Minimum direct gap and electronic permittivity of crystals of two elements

Using VASP, I obtained the minimum direct gap and electronic permittivity of 14 crystals of two elements at the PBE level. These calculated values are listed in the table. For the geometries, I used structures relaxed beforehand with a different method, PBEsol.

| crystal | structure | minimum direct gap (eV) | electronic relative permittivity |
|---|---|---|---|
| AlSb | zinc blende | 1.543 | 11.7 |
| BeF2 | P3_121 | 8.557 | 1.8 |
| AlN | wurtzite | 4.193 | 4.5 |
| BN | wurtzite | 8.304 | 4.6 |
| Ge3N4 | I-43d | 1.946 | 5.6 |
| MgTe | wurtzite | 2.503 | 5.5 |
| BP | zinc blende | 3.418 | 9.2 |
| CaF2 | fluorite | 7.682 | 2.3 |
| CdF2 | P3_121 | 2.253 | 3.0 |
| GaN | wurtzite | 1.936 | 5.8 |
| Si3N4 | I-43d | 4.267 | 4.7 |
| CaI2 | Pnnm | 3.413 | 3.9 |
| CsBr | CsCl type | 4.657 | 3.1 |
| Si3N4 | P6_3/m | 4.512 | 4.2 |

- The minimum direct gap and the electronic permittivity broadly run against each other in this table. A larger minimum direct gap usually comes with a lower electronic permittivity.
- This does not hold for BN and CdF2. Although BN has the larger minimum direct gap (8.304 eV against 2.253 eV), its electronic permittivity (4.6) is higher than that of CdF2 (3.0).
- A further exception is found for Si3N4 (I-43d) and CaI2: Si3N4 (I-43d) has the larger minimum direct gap (4.267 eV against 3.413 eV), yet its electronic permittivity of 4.7 is higher than the 3.9 of CaI2.
- I find a clear difference in electronic permittivity between BP and CaI2, 9.2 against 3.9, even though their minimum direct gaps are close at 3.418 eV and 3.413 eV.
- At 11.7, the electronic permittivity of AlSb is the highest in the table. The lowest electronic permittivity, 1.8, belongs to BeF2.
- The series BN 4.6, AlN 4.5, GaN 5.8 differs only in one element, taken down a group, but the electronic permittivity shows no steady trend along it.